### Crystals of the NiAs type, with minimum optical phonon frequency, formation energy, lattice parameter c and maximum zone-centre phonon frequency without LO shift

We calculated the minimum optical phonon frequency, formation energy, lattice parameter c and maximum zone-centre phonon frequency without LO shift of 10 crystals of the NiAs type with PBEsol, using VASP 6.6.1. The table collects the results.

```
crystal  min. optical phonon at Γ (cm⁻¹)  formation energy (eV/atom)  c (Å)  max. phonon at Γ, no LO shift (cm⁻¹)
SrO                               117.33                       −2.75   6.17                                 470.3
AlP                               188.31                       −0.40   5.76                                 431.4
MgS                               174.23                       −1.46   6.13                                 412.4
MgSe                              125.80                       −1.26   6.39                                 369.6
MgTe                               94.09                       −0.84   6.81                                 306.1
TiSe                              174.65                       −1.20   6.76                                 266.9
CoPt                               72.16                       −0.01   8.43                                 253.7
CrTe                              126.39                        0.05   5.92                                 226.4
CuBi                               63.13                        0.08   5.09                                 202.2
PdSe                               87.57                       −0.30   5.64                                 191.0
```

The formation energy ranges from −2.75 eV/atom for SrO up to 0.08 eV/atom for CuBi. Crystals with a higher formation energy mostly have a lower maximum zone-centre phonon frequency without LO shift.

AlP and MgSe go against this. AlP has the higher formation energy, −0.40 eV/atom to −1.26 eV/atom, while its maximum zone-centre phonon frequency without LO shift of 431.4 cm⁻¹ is higher than the 369.6 cm⁻¹ of MgSe. In MgS −1.46 eV/atom, MgSe −1.26 eV/atom, MgTe −0.84 eV/atom, one element moves down its group and the formation energy increases step by step.